### Crystals of space group P4/mmm and their density and volume per atom

The table below lists 18 crystals of space group P4/mmm with their density and volume per atom. All values were calculated with PBE in the unnamed code.

\begin{tabular}{lrr}
\hline
crystal & density (g/cm³) & volume per atom (Å³) \\
\hline
Sn & 5.39 & 36.5 \\
TiGa3Se2 & 4.68 & 24.5 \\
HgH2 & 7.23 & 15.5 \\
Al2Ge3B3N & 4.37 & 13.4 \\
Mg3Se & 2.46 & 25.7 \\
Ge2Sn & 5.97 & 24.5 \\
Pb & 9.96 & 34.5 \\
ZnSnS2 & 4.73 & 21.8 \\
Zn2SiN & 3.12 & 23.0 \\
Hf2WS2 & 8.53 & 23.6 \\
Si2Cl & 2.35 & 21.6 \\
Si3P & 3.30 & 14.5 \\
Y & 4.24 & 34.8 \\
CaC & 2.85 & 15.2 \\
CuSi & 5.06 & 15.0 \\
ZrWS4 & 5.88 & 19.0 \\
VSi & 5.11 & 12.8 \\
Ca2TeSe & 4.01 & 29.7 \\
\hline
\end{tabular}

Among these crystals, Sn has the largest volume per atom (36.5 Å³) and VSi the smallest (12.8 Å³). Knowing the volume per atom of one of these crystals tells you little about its density. Mean atomic mass (in u) divided by volume per atom (in Å³), multiplied by 1.6605, gives the density in g/cm³. The volume per atom of Pb (34.5 Å³) is very close to that of Y (34.8 Å³). Their density, 9.96 g/cm³ and 4.24 g/cm³, is clearly different. The mean volume per atom is 17.4 Å³ for the 5 crystals that contain silicon and 24.5 Å³ for all others.